# Crystals of space group I4_1md: elastic constant C12, density, Debye temperature and band gap

The table lists the elastic constant C12, density, Debye temperature and band gap of 7 crystals of space group I4_1md, calculated with PBE in VASP.

| crystal | C12 (GPa) | density (g/cm³) | elastic Debye temperature (K) | band gap (eV) |
|---|---|---|---|---|
| TaSi | 183 | 10.1 | 274.36 | 0.00 |
| TaN | 158 | 14.8 | 610.99 | 0.57 |
| CaMgHN | 39 | 2.4 | 652.57 | 1.59 |
| Ba2S3 | 4 | 4.1 | 187.59 | 1.61 |
| B2TeS2 | 19 | 4.2 | 483.65 | 1.81 |
| Ba2O3 | 20 | 5.4 | 252.75 | 2.96 |
| YTaO4 | 18 | 6.9 | 439.08 | 3.32 |

At 183 GPa, TaSi showed the highest elastic constant C12 of the table. Ba2S3 showed the lowest elastic constant C12, at 4 GPa. A higher elastic constant C12 generally went together with a smaller band gap. Against this tendency, the band gap of Ba2O3 (2.96 eV) was larger than that of Ba2S3 (1.61 eV), even though its elastic constant C12 was higher (20 GPa against 4 GPa). Of the entries, 3 contain tantalum. Their mean elastic constant C12 was 120 GPa, compared with 20 GPa for the others. Measured band gaps are usually larger than those calculated with PBE.